### Computed values: band gaps of crystals of space group Pnma that contain sulfur

In this example, VASP 6.6.1 and PBEsol were used to calculate the band gaps for 7 crystals of space group Pnma that contain sulfur, and the results are collected in the table below. The structures used here were relaxed beforehand with a different method, PBE. Keep in mind that the mean atomic mass needs no calculation of this kind, since the formula already fixes it.

| crystal | band gap (eV) | mean atomic mass (u) |
|---|---|---|
| PbAs2S4 | 0.73 | 69.3 |
| GeAs2S4 | 0.70 | 50.1 |
| BaZrS3 | 0.96 | 64.9 |
| SnAs2S4 | 0.66 | 56.7 |
| AgBiS | 0.00 | 116.3 |
| Na2S | 2.05 | 26.0 |
| TiSO5 | 2.11 | 22.8 |

A quick scan shows that the band gap ranges from 0.00 eV for AgBiS up to 2.11 eV for TiSO5. Next, compare mean atomic mass and band gap. In this table, a higher mean atomic mass usually goes along with a smaller band gap. Exceptions do occur, such as PbAs2S4 compared with SnAs2S4. With 69.3 u against 56.7 u, PbAs2S4 has the higher mean atomic mass, but its band gap (0.73 eV) is larger than that of SnAs2S4 (0.66 eV). Likewise, comparing BaZrS3 and GeAs2S4 shows that the tendency does not always hold. The mean atomic mass is higher for BaZrS3 (64.9 u) than for GeAs2S4 (50.1 u), but the band gap is larger for BaZrS3 (0.96 eV) than for GeAs2S4 (0.70 eV). Consider the series GeAs2S4 0.70 eV, SnAs2S4 0.66 eV, PbAs2S4 0.73 eV. From one crystal to the next, a single element is replaced by the one below it in the same group, yet the band gap follows no single direction.